A table of formation energy and mean nearest-neighbour distance for crystals that contain zirconium

Here we have 18 crystals that contain zirconium. For each one the table gives the formation energy and mean nearest-neighbour distance. These are calculated values, from PET-MAD-S 1.6 runs in UPET.

\begin{tabular}{lrrr}
\hline
crystal & structure & formation energy (eV/atom) & mean nearest-neighbour distance (Å) \\
\hline
Zr2Ta2Si3Ge & Pm & -0.40 & 2.61 \\
ZrH & P4\_2/mmc & -0.47 & 2.05 \\
Zr4AgAu & P4/mmm & -0.28 & 3.00 \\
ZrHf3In6Au6 & I-42m & -0.32 & 2.99 \\
ZrTa3Si2 & Pmc2\_1 & -0.65 & 2.60 \\
ZrTa2Au & Ama2 & -0.13 & 2.72 \\
ZrHfB2 & P4/mmm & -0.47 & 2.43 \\
Ca3ZrHf2N6 & C2/m & -1.83 & 2.29 \\
ZrNb3Si4 & Pmm2 & -0.40 & 2.61 \\
Zr4HfNbN6 & Cm & -1.83 & 2.25 \\
ZrNbCN & R3m & -1.26 & 2.25 \\
Zr2Mo3N5 & P-6m2 & -0.88 & 2.20 \\
ZrHfCN & C2/m & -1.59 & 2.29 \\
Zr4Al2CN & P-3m1 & -0.99 & 2.46 \\
ZrSi5N8 & I-4 & -1.16 & 1.75 \\
LiZrPb2 & P4/nmm & -0.24 & 2.92 \\
Zr3HfC4 & Cmmm & -1.07 & 2.35 \\
ZrAs2 & Pnma & -0.95 & 2.73 \\
\hline
\end{tabular}

A rough rule holds in this set. A larger mean nearest-neighbour distance tends to come with a higher formation energy. Treat it as a tendency only. The trend does not hold for every pair. Compare Zr3HfC4 with ZrH. The mean nearest-neighbour distance of Zr3HfC4 is 2.35 Å, that of ZrH is 2.05 Å. But the formation energy of Zr3HfC4 is lower, at -1.07 eV/atom against -0.47 eV/atom. Another exception is Ca3ZrHf2N6 compared with Zr2Mo3N5. The mean nearest-neighbour distance of Ca3ZrHf2N6 is larger (2.29 Å vs. 2.20 Å). Its formation energy, however, is lower (-1.83 eV/atom vs. -0.88 eV/atom). The mean nearest-neighbour distance of ZrTa2Au is 2.72 Å. That of ZrAs2 is 2.73 Å, almost the same. The formation energy values are -0.13 eV/atom and -0.95 eV/atom. These differ clearly.